The change in volume per atom and distance to the site's neighbours of 18 antimony-doped crystals were obtained from SevenNet-0 calculations run in SevenNet, and the results are tabulated here.

```
crystal     crystal structure                                                                defect  change in volume (%)  mean distance to neighbours (Å)
Sc2MnSe4             I4_1/amd                                            Sb-doped, cell of 28 atoms                  2.75                           2.7215
Pt4Si3Ge                   Pm                                            Sb-doped, cell of 32 atoms                  2.26                           2.7994
BiFeO3                    R3c                                            Sb-doped, cell of 40 atoms                  1.09                           2.0266
Mg2ZnCdTe4                 Cm                                            Sb-doped, cell of 32 atoms                  0.11                           2.7293
SiGe              zinc blende                                            Sb-doped, cell of 32 atoms                  1.66                           2.6235
Pb7Te2S5                 C2/m                                            Sb-doped, cell of 28 atoms                  1.49                           2.9986
Al5GaAs3P3                 Cm                                            Sb-doped, cell of 24 atoms                  1.61                           2.6200
Li2NbOsO6                 R-3                                            Sb-doped, cell of 40 atoms                 -0.11                           2.0367
MnS                      R-3m                                            Sb-doped, cell of 28 atoms                  3.65                           2.7811
SiC                    P6_3mc                                            Sb-doped, cell of 48 atoms                  2.35                           2.0685
Nb3Ga                   Pm-3n                                            Sb-doped, cell of 32 atoms                  1.05                           2.9388
MgZnF4                P-42_1m                                            Sb-doped, cell of 24 atoms                  6.03                           2.2647
Ca2SiO4                I4/mmm                                            Sb-doped, cell of 35 atoms                  5.83                           1.9978
Si7Ge                   P-42m  Sb-doped, −2.25% biaxial strain in the (001) plane, cell of 32 atoms                  0.75                           2.5510
SiO2                     C2/c                                            Sb-doped, cell of 24 atoms                  8.11                           2.0004
Cu2ZnSnS4                 I-4                                            Sb-doped, cell of 32 atoms                  0.54                           2.5608
CaCuO2                 P4/mmm                                            Sb-doped, cell of 32 atoms                  1.79                           2.5270
Cu3PS4                 Pmn2_1                                            Sb-doped, cell of 64 atoms                  1.60                           2.4417
```

The change in volume per atom ranged from -0.11 % for Sb-doped Li2NbOsO6 to 8.11 % for Sb-doped SiO2. In this set of crystals, the distance to the site's neighbours gave no clear indication of the change in volume per atom. Although Sb-doped BiFeO3 and Sb-doped SiO2 were almost equal in distance to the site's neighbours (2.0266 Å and 2.0004 Å), their change in volume per atom was not: 1.09 % for Sb-doped BiFeO3 and 8.11 % for Sb-doped SiO2.